# Sheets that contain bismuth: calculated energy above the bulk and band gap

The table lists the energy above the bulk and band gap of 7 sheets that contain bismuth. All values were calculated with PBE+D3(BJ) in Quantum ESPRESSO.

| crystal | form | energy above the bulk (J/m²) | band gap (eV) |
|---|---|---|---|
| Bi3SbTe3S3 | 2 layers | 0.421 | 0.492 |
| Bi2I5Br | single layer | 0.195 | 2.560 |
| InBi2SbS6 | 2 layers | 0.400 | 1.013 |
| GeBi2I2 | 2 layers | 0.270 | 0.000 |
| BiSbBr6 | single layer | 0.182 | 2.574 |
| Bi2TeSeS | 2 layers | 0.460 | 0.503 |
| InBiPCl | 3 layers | 0.720 | 0.000 |

In most cases, a larger band gap goes with a lower energy above the bulk. Compare Bi2TeSeS with GeBi2I2. The band gap is larger for Bi2TeSeS (0.503 eV) than for GeBi2I2 (0.000 eV). Still, the energy above the bulk of Bi2TeSeS is higher, at 0.460 J/m² against 0.270 J/m².